### Films that contain iron compared by density of states near the Fermi level and net spin moment per atom

Here are 12 films that contain iron with their density of states near the Fermi level and net spin moment per atom, all calculated with r2SCAN+rVV10 in VASP. Before these calculations, PBEsol serves to relax the crystal structures.

| crystal | crystal structure | film | DOS within 0.2 eV of the Fermi level (states/eV per atom) | net moment per atom (μB) |
|---|---|---|---|---|
| Fe3Pd(111) | Cu3Au type | 6.4 Å | 1.0 | 2.3 |
| MnFe2Co2(001) | Immm | 6.1 Å | 1.0 | 2.5 |
| FePd(10-10) | NiAs type | 4.6 Å | 0.8 | 1.7 |
| MnAlFe2(110) | Heusler | 4.0 Å | 0.8 | 1.9 |
| AlFe3(111) | Cu3Au type | 4.2 Å | 0.8 | 1.9 |
| FeNi(11-20) | WC type | 7.4 Å | 0.7 | 1.8 |
| Fe3Ge(111) | Cu3Au type | 8.3 Å | 0.7 | 1.9 |
| FeSb2(010) | Pnnm | 12.9 Å | 0.6 | 0.5 |
| Fe4Co(001) | I4/mmm | 21.1 Å | 0.6 | 2.5 |
| Fe2B(101) | I4/mcm | 8.0 Å | 0.4 | 1.6 |
| FeTe2(010) | – | 9 Å, Te at the surface | 0.4 | 0.4 |
| FeB4(010) | Pnnm | 7.9 Å | 0.3 | 0.1 |

Crystals with a larger net spin moment per atom mostly have a higher density of states near the Fermi level as well, though not without exception. Fe4Co(001) and FePd(10-10) go against this: Fe4Co(001) has the larger net spin moment per atom (2.5 μB against 1.7 μB), yet its density of states near the Fermi level is lower, 0.6 states/eV per atom against 0.8 states/eV per atom.